This entry records formation energy, Debye temperature, density and volume per atom for 8 crystals of space group I-4 that contain oxygen. None of the values are measured: each comes from a MACE-MPA-0+D3(BJ) calculation in MACE.

| crystal | formation energy (eV/atom) | elastic Debye temperature (K) | density (g/cm³) | volume per atom (Å³) |
|---|---|---|---|---|
| BaSrZrTiO6 | -3.40 | 527 | 5.640 | 13.54 |
| LuTaSi2O8 | -3.18 | 583 | 7.608 | 9.82 |
| Al4AsP3O16 | -2.65 | 383 | 2.360 | 15.59 |
| Al2AsPO8 | -2.48 | 363 | 2.502 | 15.92 |
| ZrSiGePbO8 | -2.34 | 482 | 6.750 | 10.81 |
| HfGe2SnO8 | -2.33 | 491 | 7.548 | 10.46 |
| SnSiO4 | -2.23 | 274 | 3.285 | 17.76 |
| SnCO4 | -1.39 | 251 | 4.205 | 12.82 |

- There is a general tendency in the table for a higher Debye temperature to go with a lower formation energy, although it does not hold for every pair.
- HfGe2SnO8 goes against this: its Debye temperature is higher than that of Al4AsP3O16 (491 K against 383 K), yet its formation energy is higher (-2.33 eV/atom against -2.65 eV/atom).
- Debye temperature runs from 251 K for SnCO4 up to 583 K for LuTaSi2O8.
- Mean Debye temperature: 339 K for the 3 crystals that contain tin, 468 K for all the others.

Calculations of this kind do not show whether all of these crystals can be made, and some exist only on paper.